### Crystals that contain sulfur: calculated density of states near the Fermi level, elastic constant C11 and elastic constant C12

The density of states near the Fermi level, elastic constant C11 and elastic constant C12 given below for 6 crystals that contain sulfur were obtained from PBEsol calculations performed with the unnamed code.

| crystal | DOS within 0.2 eV of the Fermi level (states/eV per atom) | C11 (GPa) | C12 (GPa) |
|---|---|---|---|
| CeS (rock salt) | 2.7 | 268 | 14 |
| BaTiS3 (cubic perovskite) | 0.3 | 141 | 53 |
| YS (rock salt) | 0.4 | 256 | 28 |
| MnS (rock salt) | 0.6 | 152 | 13 |
| TiS2 (rutile) | 0.1 | 81 | 133 |
| LaS (rock salt) | 0.6 | 221 | 25 |

The values of density of states near the Fermi level span the interval between 0.1 states/eV per atom, for TiS2, and 2.7 states/eV per atom, for CeS. In most cases, a crystal whose elastic constant C12 is higher has a density of states near the Fermi level that is lower. The trend does not hold for CeS and MnS. The elastic constant C12 is higher for CeS (14 GPa) than for MnS (13 GPa), but the density of states near the Fermi level of CeS, 2.7 states/eV per atom, is higher than the 0.6 states/eV per atom of MnS.